## Calculated density of states near the Fermi level, formation energy and volume per atom of crystals of three elements

Using VASP with PBEsol, we computed density of states near the Fermi level, formation energy and volume per atom for 14 crystals of three elements. The values follow.

| crystal | DOS within 0.2 eV of the Fermi level (states/eV per atom) | formation energy (eV/atom) | volume per atom (Å³) |
|---|---|---|---|
| VGaFe2 (Heusler) | 0.2 | -0.38 | 11.24 |
| ZrHfSi2 (Pmc2_1) | 0.2 | -0.96 | 16.99 |
| Au2PbP2 (Cmcm) | 0.3 | -0.16 | 20.64 |
| Al4CuRh (I422) | 0.4 | -0.44 | 14.88 |
| MoSiC2 (R3m) | 0.4 | 0.28 | 11.48 |
| Mg2AgSn2 (I4_1/amd) | 0.4 | -0.12 | 23.06 |
| Sr2RuO4 (I4/mmm) | 0.5 | -2.23 | 13.35 |
| La2Al3In (Pmm2) | 0.5 | -0.48 | 24.30 |
| TiCoGe2 (Pmn2_1) | 0.6 | -0.36 | 13.90 |
| ZnCoTe2 (P-3m1) | 0.7 | -0.08 | 19.57 |
| WSiO4 (F-43m) | 0.8 | -1.84 | 22.23 |
| Co3SnC (Pm-3m) | 0.8 | -0.08 | 10.90 |
| InFe2Rh3 (P-3m1) | 1.0 | -0.09 | 14.12 |
| Ce2CuO4 (I4/mmm) | 1.3 | -2.77 | 12.91 |

No clear link between the density of states near the Fermi level and the volume per atom appears here. Mean density of states near the Fermi level: 0.9 states/eV per atom for the 3 crystals that contain oxygen, 0.5 states/eV per atom for the others.